## Calculated volume per atom, density of states near the Fermi level and formation energy of crystals of space group R-3m

The table lists the volume per atom, density of states near the Fermi level and formation energy of 9 crystals of space group R-3m, as calculated with r2SCAN in VASP. The column of mean atomic masses is taken from the formulas and does not stem from the calculations.

| crystal | volume per atom (Å³) | mean atomic mass (u) | DOS within 0.2 eV of the Fermi level (states/eV per atom) | formation energy (eV/atom) |
|---|---|---|---|---|
| NbB2 | 9.87 | 38.18 | 0.12 | -0.6853 |
| GeSb2S4 | 23.43 | 63.48 | 0.37 | -0.0519 |
| TiVC2 | 9.49 | 30.71 | 0.41 | -0.8290 |
| AgAuO2 | 15.25 | 84.21 | 0.42 | 0.0525 |
| Ru2BC | 10.08 | 56.24 | 0.43 | 0.4739 |
| Hf2Mo2CN3 | 11.01 | 75.36 | 0.44 | -0.8948 |
| W3Mo | 15.72 | 161.87 | 0.44 | -0.0037 |
| Nb3Sb2 | 21.38 | 104.45 | 0.65 | -0.2766 |
| Mo3Sb2 | 19.61 | 106.27 | 0.66 | 0.1119 |

Among the crystals listed, Mo3Sb2 has the highest density of states near the Fermi level, at 0.66 states/eV per atom, and NbB2 the lowest, at 0.12 states/eV per atom. The mean atomic mass is mostly higher where the density of states near the Fermi level is higher. This tendency is not followed by Nb3Sb2 and W3Mo. Although Nb3Sb2 has the higher density of states near the Fermi level (0.65 states/eV per atom against 0.44 states/eV per atom), its mean atomic mass is lower (104.45 u against 161.87 u). When the 3 crystals that contain antimony are taken separately, their mean density of states near the Fermi level is 0.56 states/eV per atom, against 0.38 states/eV per atom for all others.